The table lists the net spin moment per atom and degree of spin polarisation near the Fermi level of 14 crystals of two elements, which we calculate with PBEsol in FLEUR MaX-R8.1. A relaxation with LDA precedes these calculations and fixes the structures.

| crystal | structure | net moment per atom (μB) | degree of spin polarisation (%) |
|---|---|---|---|
| FeO | zinc blende | 1.966 | 75 |
| GdZn | CsCl type | 3.763 | 13 |
| Fe4P | Pm-3m | 1.595 | 32 |
| Co2Pd | CdI2 type | 1.242 | 58 |
| GdN | rock salt | 3.497 | 61 |
| FePt | CsCl type | 1.681 | 81 |
| FeO | rock salt | 1.974 | 65 |
| Fe4N | Pm-3m | 1.426 | 16 |
| Fe4C | Pm-3m | 1.473 | 39 |
| Co2B | I4/mcm | 0.563 | 48 |
| CoAg | WC type | 0.843 | 74 |
| CoPd | R-3m | 1.082 | 73 |
| FeCo | CsCl type | 2.194 | 60 |
| Fe4As | Pm-3m | 1.916 | 71 |

In this table the degree of spin polarisation near the Fermi level and the net spin moment per atom show no clear relation. Along the series Fe4N 16 %, Fe4P 32 %, Fe4As 71 %, where only one element moves down its group, the degree of spin polarisation near the Fermi level rises at each step. The degree of spin polarisation near the Fermi level is highest for FePt, at 81 %, and lowest for GdZn, at 13 %.